We calculated the phonon-limited resistivity at 300 K and elastic constant C44 of 6 crystals of three elements with PBEsol in the unnamed plane-wave code, and the table summarizes the results.

```
crystal      structure  resistivity from phonons at 300 K (μΩ cm)  C44 (GPa)
InCuAg    half-Heusler                                       4.92       14.5
SrPt6B2         P6/mmm                                       7.97       17.4
In2AuPd2          P3m1                                      10.75       14.7
TaNb5N6          P-6m2                                      17.13      215.5
Ta2Al3Pt          R-3m                                      19.55      123.7
TiCoAg2           P4mm                                      39.16       63.8
```

The elastic constant C44 ranges from 14.5 GPa for InCuAg to 215.5 GPa for TaNb5N6. The phonon-limited resistivity at 300 K and the elastic constant C44 tend to go together in this table: a higher phonon-limited resistivity at 300 K usually comes with a higher elastic constant C44. TiCoAg2 and TaNb5N6 go against this trend. TiCoAg2 has the higher phonon-limited resistivity at 300 K of the two (39.16 μΩ cm against 17.13 μΩ cm), yet its elastic constant C44 (63.8 GPa) is lower than that of TaNb5N6 (215.5 GPa).